**Table of elastic constant C44 and elastic constant C13 for crystals of two elements**

Here we list elastic constant C44 and elastic constant C13 for 14 crystals of two elements. The calculations used SevenNet-l3i5 and were run in SevenNet.

```
crystal	structure	C44 (GPa)	C13 (GPa)
Al3Cu5	P-6m2	11.44	67.4
Al3Mo	I4/mmm	56.42	92.9
MoN	wurtzite	24.66	252.5
InSb	wurtzite	9.96	25.8
Y6O	P-31m	3.57	27.3
CoAg	WC type	33.92	71.1
Ge3N4	P6_3/m	62.02	85.4
Ni4Ru5	I4/mmm	109.03	249.3
Ru4W	I4/m	134.38	263.1
HfB2	P6/mmm	150.55	130.6
MgO	P6_3mc	43.30	71.0
CdS	wurtzite	13.08	38.8
Mg2Al5	I4/mmm	7.84	47.0
MnB2	P6/mmm	45.71	166.8
```

HfB2 has the highest elastic constant C44 in the table, 150.55 GPa. Y6O has the lowest elastic constant C44, 3.57 GPa. As a rule of thumb, a higher elastic constant C13 comes with a higher elastic constant C44 in this table. Some crystals do not follow it. Compare MoN and Ge3N4. MoN has the higher elastic constant C13, 252.5 GPa against 85.4 GPa. But its elastic constant C44 is lower, 24.66 GPa against 62.02 GPa. MoN and Ni4Ru5 have nearly the same elastic constant C13 (252.5 GPa and 249.3 GPa). Their elastic constant C44 differs clearly: 24.66 GPa against 109.03 GPa.